Crystals of space group R-3m: density and volume per atom

The table below lists the calculated density and volume per atom of 9 crystals of space group R-3m, obtained with SevenNet-0 in SevenNet 0.13.0. Mean atomic masses need no calculation of this kind, since they follow from the formula.

```json
[
  {"crystal": "Si5GeN8", "mean atomic mass (u)": 23, "density (g/cm³)": 4.4, "volume per atom (Å³)": 8.7},
  {"crystal": "SrPbS2", "mean atomic mass (u)": 90, "density (g/cm³)": 5.4, "volume per atom (Å³)": 27.7},
  {"crystal": "TlAgO2", "mean atomic mass (u)": 86, "density (g/cm³)": 8.4, "volume per atom (Å³)": 17.1},
  {"crystal": "NaYS2", "mean atomic mass (u)": 44, "density (g/cm³)": 3.2, "volume per atom (Å³)": 23.1},
  {"crystal": "InAgO2", "mean atomic mass (u)": 64, "density (g/cm³)": 6.9, "volume per atom (Å³)": 15.4},
  {"crystal": "Rb2LiInCl6", "mean atomic mass (u)": 51, "density (g/cm³)": 3.0, "volume per atom (Å³)": 28.1},
  {"crystal": "GaAgO2", "mean atomic mass (u)": 52, "density (g/cm³)": 6.9, "volume per atom (Å³)": 12.6},
  {"crystal": "TaVC2", "mean atomic mass (u)": 64, "density (g/cm³)": 10.4, "volume per atom (Å³)": 10.2},
  {"crystal": "Bi", "mean atomic mass (u)": 209, "density (g/cm³)": 9.7, "volume per atom (Å³)": 35.9}
]
```

The density ranges from 3.0 g/cm³ for Rb2LiInCl6 up to 10.4 g/cm³ for TaVC2. If the rows are compared pairwise, the one with the higher mean atomic mass usually also has the higher density. SrPbS2 runs against this trend. Its mean atomic mass is higher than that of TaVC2 (90 u against 64 u), yet its density is lower (5.4 g/cm³ against 10.4 g/cm³). Comparing SrPbS2 with TaVC2, we see that SrPbS2 has the heavier atoms and yet the lower density. This follows from the room they take up, 27.7 Å³ per atom against 10.2 Å³, because density is mean atomic mass over volume per atom.